## Table of band gaps for crystals of space group Amm2 that contain oxygen

Listed are 10 crystals of space group Amm2 that contain oxygen with their band gaps, as calculated in GPAW with r2SCAN. The crystal structures had been relaxed with PBE beforehand. The mean atomic mass was not calculated but followed from the formula.

```
crystal,band gap (eV),mean atomic mass (u)
Li8SiGeO8,5.1,15.79
ZnBe3O4,4.1,19.55
MgV2SnO8,1.1,31.07
KLaTi2O6,2.5,36.97
Na2TaNbO6,4.2,41.58
Li2BiSbO6,1.0,44.06
Zr3HfO8,4.7,48.35
Ba3ZrTi2O9,2.7,49.53
Ba3Ti2SnO9,2.7,51.36
HfPbO3,3.1,86.74
```

Sorting by band gap gave no clear order in mean atomic mass. At the top of the range in band gap stood Li8SiGeO8 with 5.1 eV, and at the bottom Li2BiSbO6 with 1.0 eV.